# Effective hole mass and volume per atom for a set of crystals that contain oxygen

Calculations with revTPSS in VASP 6.6.1 give the effective hole mass and volume per atom for each of the 18 crystals that contain oxygen in the table.

| crystal | structure | hole mass (mₑ) | volume per atom (Å³) |
|---|---|---|---|
| PbTiO3 | cubic perovskite | 0.41 | 12.3 |
| As2O3 | P-3m1 | 0.83 | 11.5 |
| BaO | rock salt | 1.04 | 21.8 |
| SnO2 | rutile | 1.38 | 12.5 |
| Sr2ZrO4 | I4/mmm | 1.47 | 15.6 |
| HfSi2GeO8 | Pmmm | 1.65 | 9.6 |
| KScHf2O6 | Amm2 | 1.75 | 13.8 |
| KScZr2O6 | Amm2 | 1.80 | 14.2 |
| LuAlGa2O6 | R3 | 1.90 | 10.2 |
| ZrO2 | rutile | 1.92 | 13.0 |
| ZrTi3O8 | Immm | 2.24 | 11.2 |
| HfGeO4 | I4_1/amd | 2.31 | 11.6 |
| NaCrO2 | C2/m | 2.46 | 10.2 |
| Ge2SnO6 | C2/c | 2.62 | 13.3 |
| TiO2 | rutile | 2.65 | 10.6 |
| Hf2SiGeO8 | I-4m2 | 2.68 | 11.2 |
| TiO2 | Pnma | 2.98 | 17.1 |
| Ga3In3WO12 | R3 | 5.45 | 11.5 |

Sorting the crystals by effective hole mass leaves the volume per atom without any clear order, so the two appear unrelated in this set. The largest effective hole mass belongs to Ga3In3WO12, at 5.45 mₑ. The smallest effective hole mass belongs to PbTiO3, at 0.41 mₑ.